**Table of elastic constant C13, refractive index, birefringence and minimum optical phonon frequency for crystals that contain silicon**

Listed here are elastic constant C13, refractive index, birefringence and minimum optical phonon frequency for 8 crystals that contain silicon. They were obtained from calculations with VASP 6.6.1 at the PBEsol level.

| crystal | C13 (GPa) | long-wavelength refractive index | birefringence, extraordinary less ordinary index | min. optical phonon at Γ (cm⁻¹) |
|---|---|---|---|---|
| BaNa2SiSe4 (I-42m) | 17.5 | 2.263 | 0.06 | 54.3 |
| SiGeO4 (I-4) | 20.4 | 1.579 | 0.01 | 146.1 |
| BaNa2SiS4 (I-42m) | 21.6 | 2.100 | 0.07 | 69.0 |
| MgSiO3 (R-3c) | 44.9 | 1.813 | 0.00 | 76.3 |
| GaSiO3 (P-31m) | 69.8 | 1.876 | 0.07 | 183.5 |
| ZnSiO3 (R-3c) | 71.8 | 1.977 | -0.03 | 83.5 |
| MgZnSi2O6 (R3) | 86.5 | 1.868 | 0.00 | 154.2 |
| Ca2TiSiO6 (P4/mmm) | 117.8 | 2.260 | -0.10 | 31.6 |

A higher birefringence mostly goes with a lower elastic constant C13 in this set. GaSiO3 and SiGeO4 do not follow this tendency. GaSiO3 has the higher birefringence (0.07 against 0.01), but its elastic constant C13 (69.8 GPa) is higher than that of SiGeO4 (20.4 GPa). The elastic constant C13 ranges from 17.5 GPa for BaNa2SiSe4 to 117.8 GPa for Ca2TiSiO6.

Calculations of this type do not show that all of these crystals can be made. Some have not been made and exist only on paper.